This table holds calculated density of states near the Fermi level and maximum shift of a host atom for 9 point defects in crystals that contain silver. The method was PBEsol, and the program was VASP.

```
crystal  crystal structure                                                                      defect  DOS within 0.4 eV of the Fermi level (states/eV per atom)  max. shift of a host atom (Å)
Li3Ag                Fm-3m                                                Ag vacancy, cell of 31 atoms                                                        0.4                           0.19
Ag3Au5              I4/mmm                        Au vacancy (next to 4 Ag and 8 Au), cell of 31 atoms                                                        0.3                           0.09
MgAg2                 Cmcm                                         Ag-on-Mg antisite, cell of 36 atoms                                                        0.3                           0.08
Ni7Ag                Fm-3m                Ag-on-Ni antisite (next to 2 Ag and 10 Ni), cell of 32 atoms                                                        1.5                           0.07
Al3Ag                 Cmmm                                         Al-on-Ag antisite, cell of 32 atoms                                                        0.4                           0.07
AgInTe2               R-3m                                         Te-on-In antisite, cell of 28 atoms                                                        0.4                           0.04
Ti2Ag               I4/mmm  Ti-on-Ag antisite, +2% biaxial strain in the (001) plane, cell of 27 atoms                                                        0.9                           0.02
Ag6AuPd             P4/mmm                                         Ag-on-Au antisite, cell of 32 atoms                                                        0.3                           0.01
AgAu3           Cu3Au type                                         Au-on-Ag antisite, cell of 32 atoms                                                        0.3                           0.01
```

The density of states near the Fermi level gives no useful guide to the maximum shift of a host atom for these crystals.